Results for crystals of four elements: effective electron mass, effective hole mass and band gap

We calculated the effective electron mass, effective hole mass and band gap of 8 crystals of four elements. The calculations used PBE+D3(BJ) and were run in GPAW. Before these calculations, the structures had been relaxed with PBE. The calculations do not give the mean atomic mass. It is derived from the formula of each crystal.

| crystal | structure | mean atomic mass (u) | electron mass (mₑ) | hole mass (mₑ) | band gap (eV) |
|---|---|---|---|---|---|
| Sr6BiSbN2 | Fm-3m | 88 | 0.191 | 0.172 | 0.32 |
| AlGa5SbP5 | Cm | 54 | 0.094 | 0.185 | 0.33 |
| AlIn2As2P | Cm | 73 | 0.041 | 0.094 | 0.46 |
| Be2SiGeAs4 | I-4 | 52 | 0.303 | 0.183 | 0.61 |
| Al2InAsP2 | P3m1 | 51 | 0.355 | 0.220 | 0.82 |
| Zn3CdSe2S2 | Fmm2 | 66 | 0.115 | 0.267 | 1.18 |
| LiAgI2O6 | P3 | 46 | 1.087 | 1.755 | 1.99 |
| SrAlInS4 | Ama2 | 51 | 0.364 | 1.016 | 2.72 |

- The mean atomic mass and the effective electron mass tend to move in opposite directions. A higher mean atomic mass usually comes with a smaller effective electron mass.
- An exception to the trend: Sr6BiSbN2 has a higher mean atomic mass than AlGa5SbP5 (88 u against 54 u), but a larger effective electron mass (0.191 mₑ against 0.094 mₑ).
- The effective electron mass ranges from 0.041 mₑ for AlIn2As2P to 1.087 mₑ for LiAgI2O6.